**Table of calculated change in volume per atom, density of states near the Fermi level and distance to the site's neighbours: point defects in crystals that contain yttrium**

The following table gives the change in volume per atom, density of states near the Fermi level and distance to the site's neighbours of 9 point defects in crystals that contain yttrium, as calculated in VASP 6.6.1 with PBEsol.

\begin{tabular}{lrrrrr}
\hline
crystal & crystal structure & defect & change in volume (\%) & DOS within 0.4 eV of the Fermi level (states/eV per atom) & mean distance to neighbours (Å) \\
\hline
YNi2B2C & I4/mmm & 10\% Au & 2.70 & 0.4 & 2.230 \\
SrYCoO4 & I4mm & Ba-doped, cell of 35 atoms & 1.26 & 0.3 & 2.674 \\
Y2Mg & R32 & La-doped, cell of 24 atoms & 0.70 & 1.3 & 3.443 \\
YSb & rock salt & 25\% Sn & 0.15 & 0.3 & 3.061 \\
YOs2 & P6\_3/mmc & Hf-doped, cell of 36 atoms & -0.57 & 0.9 & 3.103 \\
Y3Si2I & P-3m1 & P-doped, cell of 24 atoms & -0.63 & 0.3 & 2.816 \\
YSi3 & I4/mmm & 12.5\% Hf & -1.55 & 0.4 & 2.878 \\
LiYZrHf & P3m1 & 25\% Ta & -1.97 & 1.1 & 3.116 \\
YC2 & I4/mmm & Sc-doped, cell of 24 atoms & -2.05 & 0.3 & 2.526 \\
\hline
\end{tabular}

The largest change in volume per atom in the table belongs to YNi2B2C with 10% Au (2.70 %), and the smallest belongs to Sc-doped YC2 (−2.05 %). There is no clear connection between the change in volume per atom and the distance to the site's neighbours of these crystals.